Mean nearest-neighbour distance, formation energy and density of crystals of space group Cmce

Calculated values of mean nearest-neighbour distance, formation energy and density are given below for 10 crystals of space group Cmce. All were obtained with SevenNet-0 using SevenNet 0.13.0.

| crystal | mean nearest-neighbour distance (Å) | formation energy (eV/atom) | density (g/cm³) |
|---|---|---|---|
| YPb2 | 3.20 | -0.36 | 9.4 |
| YBi2 | 3.20 | -0.60 | 9.1 |
| CoGe2 | 2.46 | -0.20 | 7.7 |
| YSn2 | 3.09 | -0.55 | 6.6 |
| LaTeO | 2.60 | -2.49 | 6.5 |
| InCu3O2 | 1.92 | -0.51 | 6.3 |
| YTeO | 2.52 | -2.38 | 6.1 |
| BaSiN2 | 2.02 | -1.19 | 5.1 |
| CoSi2 | 2.36 | -0.42 | 5.0 |
| Mg2RuO4 | 1.97 | -1.71 | 4.4 |

Where the density is higher, the mean nearest-neighbour distance is, as a rule, larger too. Against this trend, the mean nearest-neighbour distance of InCu3O2 (1.92 Å) is smaller than that of CoSi2 (2.36 Å), even though the density of InCu3O2 (6.3 g/cm³) is higher than that of CoSi2 (5.0 g/cm³). For CoGe2 relative to LaTeO, too, the tendency is not observed. With 7.7 g/cm³ against 6.5 g/cm³, the density of CoGe2 is higher, whereas its mean nearest-neighbour distance of 2.46 Å is smaller than the value of 2.60 Å found for LaTeO.